**Summary of minimum optical phonon frequency, maximum zone-centre phonon frequency without LO shift, mean nearest-neighbour distance and formation energy across crystals that contain sulfur**

The table lists minimum optical phonon frequency, maximum zone-centre phonon frequency without LO shift, mean nearest-neighbour distance and formation energy for 10 crystals that contain sulfur, calculated with PET-OMat-S+D3(BJ) in UPET.

| crystal | structure | min. optical phonon at Γ (cm⁻¹) | max. phonon at Γ, no LO shift (cm⁻¹) | mean nearest-neighbour distance (Å) | formation energy (eV/atom) |
|---|---|---|---|---|---|
| Bi2S3 | R-3m | 42 | 261.59 | 2.78 | -0.469 |
| In8Se5S3 | P3m1 | -31 | 272.66 | 2.62 | -0.526 |
| Sn3SeS5 | R3 | 70 | 325.61 | 2.59 | -0.516 |
| GeSn3Se6S2 | P-3m1 | 15 | 327.03 | 2.66 | -0.351 |
| Zr3SeS5 | R3 | 65 | 327.54 | 2.57 | -1.616 |
| ZrPt3S8 | P-3m1 | -110 | 346.74 | 2.41 | -0.686 |
| Ti2Sn2SeS7 | P3m1 | -35 | 370.93 | 2.51 | -0.907 |
| P2TeSeS | C2/m | 18 | 419.91 | 2.31 | 0.009 |
| ZrTiS6 | Pm | 71 | 549.52 | 2.29 | -1.247 |
| Li6HS2Br | C2 | -68 | 1183.58 | 2.11 | -1.183 |

The mean nearest-neighbour distance spans 2.11 Å (Li6HS2Br) to 2.78 Å (Bi2S3). Crystals with a larger mean nearest-neighbour distance mostly have a lower maximum zone-centre phonon frequency without LO shift. GeSn3Se6S2 and In8Se5S3 run against this: GeSn3Se6S2 has the larger mean nearest-neighbour distance (2.66 Å against 2.62 Å), yet its maximum zone-centre phonon frequency without LO shift is higher, 327.03 cm⁻¹ against 272.66 cm⁻¹.

Any frequency listed below zero is imaginary, which means this form of the structure is not stable. Some of these crystals exist only on paper, and the calculations do not tell which of them can be made.